**Films with (100) faces: mean nearest-neighbour distance and work function**

The following table contains calculated values: the mean nearest-neighbour distance and work function of 14 films with (100) faces, obtained with PBEsol in GPAW 26.7.0.

```
crystal,crystal structure,film,mean nearest-neighbour distance (Å),work function (eV)
Ti2SiGe(100),Pmn2_1,7.3 Å,2.483,3.984
AlGa2Sb3(100),Imm2,6.5 Å,2.648,4.788
TiNbMo3(100),–,"13 Å, Nb at the surface",2.615,3.737
Hf4TiC5(100),C2/m,13.9 Å,2.185,3.791
TaNbN2(100),Imm2,8.8 Å,2.140,4.329
LaC2(100),I4/mmm,3.9 Å,1.726,3.136
CoAg2Sn(100),P4/nmm,6.1 Å,2.602,4.435
BiAs(100),C2/m,3.6 Å,2.728,4.671
Si2Ge2SnC(100),I-4m2,7.3 Å,2.239,4.840
TiCu(100),P4/nmm,7.7 Å,2.540,3.632
ZnCu6(100),C2/m,15.4 Å,2.507,4.670
SrAl4(100),I4/mmm,8.8 Å,2.794,3.794
HfNiSiGe(100),Pmn2_1,7.8 Å,2.435,4.241
Ru2SiGe(100),P2_1,9.5 Å,2.435,4.668
```

No clear connection between the mean nearest-neighbour distance and the work function can be seen among these crystals. The mean nearest-neighbour distance of AlGa2Sb3(100), 2.648 Å, lies close to that of TiNbMo3(100), 2.615 Å. The work function, however, is 4.788 eV for AlGa2Sb3(100) and 3.737 eV for TiNbMo3(100).